Maximum shift of a host atom, defect formation energy, maximum gap near the Fermi level and outward shift of the neighbours for a set of point defects in crystals that contain bismuth

Table entries give the maximum shift of a host atom, defect formation energy, maximum gap near the Fermi level and outward shift of the neighbours for 7 point defects in crystals that contain bismuth. These values come from r2SCAN calculations carried out in VASP.

| crystal | crystal structure | defect | max. shift of a host atom (Å) | defect formation energy (eV) | max. gap near the Fermi level (eV) | mean outward shift of neighbours (Å) |
|---|---|---|---|---|---|---|
| BiSbTe3 | – | Te-on-Bi antisite, sheet, cell of 20 atoms | 0.50 | 1.333 | 0.23 | 0.049 |
| CuBiSeO | P4/nmm | Bi-on-Cu antisite, cell of 32 atoms | 0.32 | 3.314 | 0.63 | 0.220 |
| Na3BiO4 | P2/c | Na vacancy (site 3 of 3), cell of 31 atoms | 0.22 | 4.572 | 0.69 | 0.088 |
| BiSI | Pnma | I vacancy, cell of 23 atoms | 0.18 | 2.224 | 1.48 | −0.095 |
| Bi2SeO2 | I4/mmm | Bi vacancy, cell of 24 atoms | 0.18 | 4.456 | 1.56 | 0.175 |
| BiSbTe2Se | – | Se-on-Te antisite (site 1 of 4), sheet, cell of 20 atoms | 0.17 | −0.131 | 0.98 | −0.033 |
| BiSbO4 | C2/c | Sb-on-Bi antisite, cell of 36 atoms | 0.10 | −0.076 | 3.08 | −0.023 |

The maximum gap near the Fermi level ranges from 0.23 eV for the Te-on-Bi antisite in BiSbTe3 to 3.08 eV for the Sb-on-Bi antisite in BiSbO4. A larger maximum shift of a host atom usually goes together with a smaller maximum gap near the Fermi level in this table. The Bi vacancy in Bi2SeO2 and the Se-on-Te antisite in BiSbTe2Se run against this tendency. The Bi vacancy in Bi2SeO2 has the larger maximum shift of a host atom (0.18 Å against 0.17 Å), yet its maximum gap near the Fermi level is larger (1.56 eV against 0.98 eV).

Each defect is neutral. The atoms added or removed are exchanged with the pure elements, and the energies refer to this.